Below are the density and volume per atom of 15 crystals of space group P3m1 that contain sulfur. They were calculated, not measured. The method was PBE+D3(BJ), and the program was GPAW. The mean atomic mass is not a result of the calculations. It follows from the formula.

| crystal | mean atomic mass (u) | density (g/cm³) | volume per atom (Å³) |
|---|---|---|---|
| Al8Te4Se3S | 62.2 | 3.840 | 26.90 |
| Li4Ga4Se5S3 | 49.9 | 4.038 | 20.50 |
| MgCdSeS | 61.9 | 4.071 | 25.26 |
| VSn4SeS9 | 59.6 | 4.573 | 21.63 |
| In8Te3Se3S2 | 100.1 | 5.457 | 30.48 |
| Sn3Te2S4 | 82.2 | 5.480 | 24.90 |
| VSnSe3S | 73.1 | 5.608 | 21.64 |
| ReMo3SeS7 | 64.8 | 6.166 | 17.45 |
| Nb4Se7S | 79.7 | 6.506 | 20.34 |
| TiMoTe3S | 93.1 | 6.739 | 22.94 |
| HfW2MoS8 | 74.9 | 6.813 | 18.25 |
| Bi5SbS6 | 113.3 | 7.163 | 26.25 |
| Zr2Pt2Se7S | 96.5 | 7.299 | 21.94 |
| VWSe3S | 84.0 | 7.386 | 18.88 |
| WSeS | 98.3 | 8.802 | 18.54 |

WSeS has the highest density of the table, 8.802 g/cm³. Al8Te4Se3S has the lowest, 3.840 g/cm³. Crystals with a higher density mostly have a higher mean atomic mass as well. HfW2MoS8 and In8Te3Se3S2 go against this tendency. HfW2MoS8 has the higher density, 6.813 g/cm³ against 5.457 g/cm³. Yet its mean atomic mass is lower, 74.9 u against 100.1 u. Despite heavier atoms, In8Te3Se3S2 has the lower density. This follows from its volume per atom of 30.48 Å³. The corresponding value for HfW2MoS8 is 18.25 Å³. The volume ratio exceeds the mass ratio. Taken together, the 3 crystals that contain tungsten average 7.667 g/cm³ in density. The remaining crystals average 5.578 g/cm³.